Sheets that contain selenium: effective hole mass, minimum direct gap and effective electron mass

The table lists effective hole mass, minimum direct gap and effective electron mass for 12 sheets that contain selenium. All values were calculated with GLLB-SC in GPAW. The geometry was not relaxed here. That step used r2SCAN+D3(BJ) beforehand.

| crystal | form | hole mass (mₑ) | minimum direct gap (eV) | electron mass (mₑ) |
|---|---|---|---|---|
| W3SeS5 | single layer | 0.410 | 2.410 | 0.31 |
| SnSeS | 5 layers | 0.439 | 1.215 | 0.37 |
| TiPt2Se4S2 | 2 layers | 0.460 | 0.878 | 1.00 |
| W2TeSe2S | single layer | 0.474 | 2.021 | 0.42 |
| GaSe | 4 layers | 3.163 | 2.125 | 0.15 |
| W2MoSeS5 | single layer | 0.456 | 2.329 | 0.37 |
| InSe | 3 layers | 3.279 | 1.663 | 0.17 |
| MoTeSe | single layer | 0.655 | 1.775 | 0.51 |
| WTeSe | 3 layers | 0.800 | 0.806 | 0.36 |
| AlSe | 2 layers | 1.315 | 3.753 | 0.39 |
| MoSe2 | single layer | 0.597 | 2.023 | 0.50 |
| Ga2TeSe | 2 layers | 0.210 | 1.710 | 0.17 |

The largest minimum direct gap belongs to AlSe (3.753 eV). The smallest minimum direct gap belongs to WTeSe (0.806 eV). Effective electron mass and minimum direct gap do not follow each other in any clear way in this set.